Crystals that contain aluminium: calculated band gaps

Calculations with AK13 in VASP 6.6.1 give the band gaps listed below for 7 crystals that contain aluminium. All calculations use crystal structures that had previously been relaxed with PBEsol. The mean atomic mass is given by the formula of each crystal and does not come from the calculations.

<table>
<tr><th>crystal</th><th>mean atomic mass (u)</th><th>band gap (eV)</th></tr>
<tr><td>AlInSe2 (C2/c)</td><td>74.9</td><td>0.611</td></tr>
<tr><td>Li3Al2GaO6 (C2/m)</td><td>20.0</td><td>6.556</td></tr>
<tr><td>AlInTe2 (I4/mcm)</td><td>99.3</td><td>0.254</td></tr>
<tr><td>ScAl2InN4 (P3m1)</td><td>33.7</td><td>2.373</td></tr>
<tr><td>Al2InBN4 (P3m1)</td><td>29.5</td><td>1.652</td></tr>
<tr><td>AlInS2 (C2/c)</td><td>51.5</td><td>1.044</td></tr>
<tr><td>LiAlO2 (R-3m)</td><td>16.5</td><td>8.213</td></tr>
</table>

The band gap ranges from 0.254 eV for AlInTe2 to 8.213 eV for LiAlO2. Crystals with a higher mean atomic mass tend to have a smaller band gap. An exception is found in ScAl2InN4 and Al2InBN4: although the mean atomic mass of ScAl2InN4 is higher (33.7 u against 29.5 u), its band gap is larger than that of Al2InBN4 (2.373 eV against 1.652 eV).